Listed here are 17 crystals of space group P-43m that contain carbon together with their lattice parameter a and Young's modulus. All values were obtained from PBE calculations carried out in VASP.

| crystal | a (Å) | Young's modulus (GPa) |
|---|---|---|
| GePb4C3 | 5.647 | 81 |
| Sn5C3 | 5.506 | 92 |
| GeSn4C3 | 5.375 | 136 |
| Si4Ge3C | 5.284 | 158 |
| Si7C | 5.194 | 177 |
| Ta4GeC3 | 5.079 | 43 |
| Ge5C3 | 4.909 | 225 |
| SiSn3C4 | 4.902 | 243 |
| Si4GeC3 | 4.685 | 261 |
| Si3SnC4 | 4.551 | 349 |
| SiGe3C4 | 4.548 | 364 |
| Si3GeC4 | 4.435 | 408 |
| Ge3C5 | 4.383 | 400 |
| Si3C5 | 4.202 | 499 |
| SnC7 | 4.024 | 470 |
| GeC7 | 3.865 | 704 |
| SiC7 | 3.811 | 755 |

A higher Young's modulus tends to go with a smaller lattice parameter a, although the relation is not strict. Against this tendency, the lattice parameter a of GeSn4C3 is larger than that of Ta4GeC3, 5.375 Å as opposed to 5.079 Å, even though GeSn4C3 has the higher Young's modulus of the two (136 GPa as opposed to 43 GPa).